This table holds calculated ionisation energy, electron affinity and minimum direct gap for 10 films that contain aluminium. The method was HSE06, and the program was VASP 6.6.1. Before these calculations, all structures had been relaxed with PBE.

```
crystal,crystal structure,film,ionisation energy (eV),electron affinity (eV),minimum direct gap (eV)
AlHO2(110),Pnma,6.9 Å,7.16,2.37,5.1
AlN(11-20),wurtzite,7.8 Å,6.49,2.60,3.9
Al4C3(10-11),R-3m,14.4 Å,4.84,2.57,2.5
Al2AsP(11-20),P3m1,11.9 Å,5.94,3.63,2.4
AlAs(110),zinc blende,12.2 Å,5.80,4.09,2.3
AlGa2As3(11-20),P3m1,8.1 Å,5.55,3.79,2.1
Al3SbAs2(100),I-4m2,8.3 Å,5.44,3.95,1.9
Al5AsP4(100),I-4,4.4 Å,5.91,4.48,1.6
MgAl2N2(11-20),R-3m,4.5 Å,4.13,3.21,0.9
Al2InSb2As(11-20),P3m1,6.6 Å,5.35,4.58,0.9
```

Crystals with a larger minimum direct gap mostly have a smaller electron affinity. An exception is AlAs(110). Its minimum direct gap, 2.3 eV, is larger than that of MgAl2N2(11-20), 0.9 eV, but its electron affinity, 4.09 eV, is larger than the 3.21 eV of MgAl2N2(11-20). Averaged over the 6 crystals that contain arsenic, the electron affinity is 4.09 eV, against 2.69 eV for the rest.